**Table of minimum direct gap and effective hole mass for crystals of three elements**

This table reports calculated minimum direct gap and effective hole mass for 10 crystals of three elements. The calculations were made with TASK in GPAW. I took the structures from an earlier relaxation with PBE. Unlike the other columns, the mean atomic mass was not calculated but derived from the formula of each crystal.

| crystal | minimum direct gap (eV) | mean atomic mass (u) | hole mass (mₑ) |
|---|---|---|---|
| GaAlAs2 (P-4m2) | 1.98 | 62 | 0.22 |
| ZnHgSe2 (P6_3mc) | 0.87 | 106 | 0.23 |
| Be2TeS (P-4m2) | 2.74 | 44 | 0.34 |
| ZnBeSe2 (I-42d) | 4.03 | 58 | 0.39 |
| ZnHgS2 (P6_3mc) | 1.55 | 83 | 0.42 |
| ZnBeS2 (I-42d) | 4.42 | 35 | 0.49 |
| PbTiO3 (cubic perovskite) | 2.39 | 61 | 0.50 |
| SrY2Si2 (P4mm) | 1.20 | 64 | 0.55 |
| Zn3CdO4 (Cm) | 1.54 | 47 | 0.68 |
| ZrCoAs (half-Heusler) | 2.29 | 75 | 1.19 |

Of the crystals in the table, ZrCoAs has the largest effective hole mass (1.19 mₑ) and GaAlAs2 the smallest (0.22 mₑ). The mean atomic mass does not follow the effective hole mass in any evident way here.